**Results for point defects in crystals that contain ruthenium: density of states near the Fermi level and defect formation energy**

With LDA in VASP, the density of states near the Fermi level and defect formation energy were calculated for 6 point defects in crystals that contain ruthenium, and the table collects the results.

| crystal | crystal structure | defect | DOS within 0.4 eV of the Fermi level (states/eV per atom) | defect formation energy (eV) |
|---|---|---|---|---|
| CoPd2RuSi8 | P2/m | Si-on-Pd antisite (site 1 of 2), cell of 24 atoms | 0.3 | 2.054 |
| IrRu | WC type | Ir-on-Ru antisite, cell of 36 atoms | 0.9 | 0.155 |
| Ru | fcc | C interstitial, cell of 28 atoms | 0.9 | 0.444 |
| Al2Cu3Ru3 | R-3m | Ru-on-Cu antisite (next to 2 Cu and 6 Ru), cell of 32 atoms | 0.7 | 0.623 |
| Ti2TaRu3 | P4/mmm | Ru-on-Ti antisite, cell of 24 atoms | 0.7 | 2.725 |
| Ru3OsB8 | Amm2 | B-on-Ru antisite (site 2 of 2), cell of 36 atoms | 0.2 | 4.222 |

The defect formation energy ranges from 0.155 eV for the Ir-on-Ru antisite in IrRu to 4.222 eV for the B-on-Ru antisite in Ru3OsB8. As a tendency, crystals whose defect formation energy is higher have a lower density of states near the Fermi level. An exception is the Ru-on-Ti antisite in Ti2TaRu3: its defect formation energy is higher than that of the Si-on-Pd antisite in CoPd2RuSi8 (2.725 eV against 2.054 eV), yet its density of states near the Fermi level is higher (0.7 states/eV per atom against 0.3 states/eV per atom). Energies are for neutral defects whose atoms are exchanged with the pure elements.